Band gap, mean nearest-neighbour distance and surface energy of films that contain phosphorus

With PBEsol in VASP, the band gap, mean nearest-neighbour distance and surface energy were calculated for 11 films that contain phosphorus. The results are listed in the table.

```
crystal            crystal structure    film  band gap (eV)  mean nearest-neighbour distance (Å)  surface energy (J/m²)
TaNb2P3(010)                      Cc  21.1 Å           0.00                               2.4871                  2.624
B2PN(11-20)                      R3m   5.8 Å           1.09                               1.5725                  0.199
In2AsP(11-20)                    R3m   6.3 Å           0.45                               2.5578                  0.639
AlGa3As2P2(11-20)                R3m   5.9 Å           0.24                               2.3780                  0.841
In2PN(11-20)                     R3m   3.8 Å           1.47                               2.1741                  0.517
RuWP2(010)                    Pmn2_1  17.4 Å           0.00                               2.4138                  2.364
Al5As4P(100)                   I-4m2   8.0 Å           1.06                               2.4105                  0.834
Ga6As5P(010)                      Cm  11.9 Å           0.84                               2.4019                  0.703
Ga5As3P2(010)                     Cm   7.9 Å           0.98                               2.3738                  0.742
ZnAlPS(11-20)                    R3m   5.7 Å           1.15                               2.2857                  0.800
Ga2SbP(11-20)                   P3m1   6.1 Å           0.30                               2.4087                  0.525
```

In most cases, a larger mean nearest-neighbour distance goes with a smaller band gap. Exceptions may occur. Al5As4P(100) is an exception. Its mean nearest-neighbour distance is larger than that of AlGa3As2P2(11-20) (2.4105 Å against 2.3780 Å). Yet its band gap, 1.06 eV, is larger than that of AlGa3As2P2(11-20), 0.24 eV.

The tendency is likewise broken by In2AsP(11-20) and RuWP2(010). For In2AsP(11-20), a mean nearest-neighbour distance of 2.5578 Å is obtained. For RuWP2(010), 2.4138 Å is obtained. So In2AsP(11-20) has the larger mean nearest-neighbour distance. Its band gap of 0.45 eV is still larger than that of RuWP2(010) (0.00 eV). At the top of the range in mean nearest-neighbour distance stands In2AsP(11-20), with 2.5578 Å. At the bottom stands B2PN(11-20), with 1.5725 Å. AlGa3As2P2(11-20) and Al5As4P(100) have nearly the same mean nearest-neighbour distance: 2.3780 Å and 2.4105 Å. Their band gap differs clearly, 0.24 eV against 1.06 eV.